For 8 films with (10-11) faces, the band gap and electron affinity given here come from HSE06@PBE calculations run in GPAW. The crystal structures were relaxed beforehand with PBE.

| crystal | crystal structure | film | band gap (eV) | electron affinity (eV) |
|---|---|---|---|---|
| GeO2(10-11) | P3_221 | 10.5 Å | 2.644 | 6.319 |
| ZnSnO3(10-11) | R-3 | 8.8 Å | 2.694 | 5.548 |
| In2O3(10-11) | R-3c | 4.6 Å | 2.375 | 4.780 |
| CaZn2As2(10-11) | P-3m1 | 12.9 Å | 1.463 | 3.587 |
| Al2O3(10-11) | R-3c | 9.9 Å | 5.436 | 3.062 |
| Hf2P2S(10-11) | P-3m1 | 6.2 Å | 0.964 | 2.958 |
| Rb2O(10-11) | R-3m | 18.2 Å | 1.552 | 1.344 |
| C(10-11) | P6_3/mmc | 12.5 Å, H-capped | 2.896 | 0.709 |

- Al2O3(10-11) has the largest band gap in the table (5.436 eV), and Hf2P2S(10-11) has the smallest band gap (0.964 eV).
- The table gives no sign of a systematic relation between electron affinity and band gap.
- The 5 crystals that contain oxygen have a mean band gap of 2.940 eV, the others one of 1.774 eV.